**Crystals of space group R32: lattice parameter a and elastic constant C33**

For 9 crystals of space group R32, the lattice parameter a and elastic constant C33 were calculated with r2SCAN using the unnamed code, and the results are collected below. The column for the mean atomic mass is taken from the formula rather than from the calculations.

```json
[
  {"crystal": "AlGaO3", "a (Å)": 4.88, "mean atomic mass (u)": 28.9, "C33 (GPa)": 433.62},
  {"crystal": "TaV2N3", "a (Å)": 4.87, "mean atomic mass (u)": 54.1, "C33 (GPa)": 912.06},
  {"crystal": "Ti3Al2Mo3", "a (Å)": 7.10, "mean atomic mass (u)": 60.7, "C33 (GPa)": 265.50},
  {"crystal": "TaNb2N3", "a (Å)": 5.11, "mean atomic mass (u)": 68.1, "C33 (GPa)": 828.22},
  {"crystal": "Ta2NbN3", "a (Å)": 5.10, "mean atomic mass (u)": 82.8, "C33 (GPa)": 847.50},
  {"crystal": "TaW2N3", "a (Å)": 5.00, "mean atomic mass (u)": 98.4, "C33 (GPa)": 754.56},
  {"crystal": "Nb3Al2W3", "a (Å)": 7.19, "mean atomic mass (u)": 110.5, "C33 (GPa)": 309.09},
  {"crystal": "Ti3W5", "a (Å)": 7.09, "mean atomic mass (u)": 132.9, "C33 (GPa)": 271.75},
  {"crystal": "Ta3Al2W3", "a (Å)": 7.19, "mean atomic mass (u)": 143.5, "C33 (GPa)": 341.18}
]
```

The elastic constant C33 ranges from 265.50 GPa for Ti3Al2Mo3 up to 912.06 GPa for TaV2N3. As a rule, the elastic constant C33 goes down as the lattice parameter a goes up, though not in every case. TaNb2N3 does not fit this tendency. Its lattice parameter a is larger than that of AlGaO3 (5.11 Å against 4.88 Å), yet its elastic constant C33 is higher (828.22 GPa against 433.62 GPa).